**The ionisation energy, electron affinity and minimum direct gap of films with (110) faces**

For 6 films with (110) faces, we calculated the ionisation energy, electron affinity and minimum direct gap with HSE06+D3(BJ) in VASP 6.6.1, and the results are listed in the table. Before these calculations, the structures had been relaxed with r2SCAN, which is not the method used for the values here.

| crystal | crystal structure | film | ionisation energy (eV) | electron affinity (eV) | minimum direct gap (eV) |
|---|---|---|---|---|---|
| Li2ClF(110) | P4/mmm | 7.1 Å | 8.504 | 1.0 | 7.606 |
| RbKIBr(110) | P4/mmm | 10.4 Å | 6.479 | 1.4 | 5.066 |
| MgO(110) | zinc blende | 16.3 Å | 6.659 | 2.2 | 4.708 |
| CdGeAs2(110) | I-42d | 4.2 Å | 5.712 | 4.2 | 1.566 |
| CdSnAs2(110) | I-42d | 8.7 Å | 5.317 | 4.1 | 1.361 |
| InAs(110) | zinc blende | 12.9 Å | 5.231 | 4.0 | 1.201 |

The electron affinity runs from 1.0 eV for Li2ClF(110) up to 4.2 eV for CdGeAs2(110). Compare electron affinity and minimum direct gap and you find that the larger the electron affinity, the smaller the minimum direct gap, in most but not all cases. A counterexample is CdGeAs2(110), which has a larger electron affinity than InAs(110) (4.2 eV against 4.0 eV) and still a minimum direct gap that is larger (1.566 eV against 1.201 eV). The mean electron affinity is 4.1 eV for the 3 crystals that contain arsenic and 1.5 eV for all the others.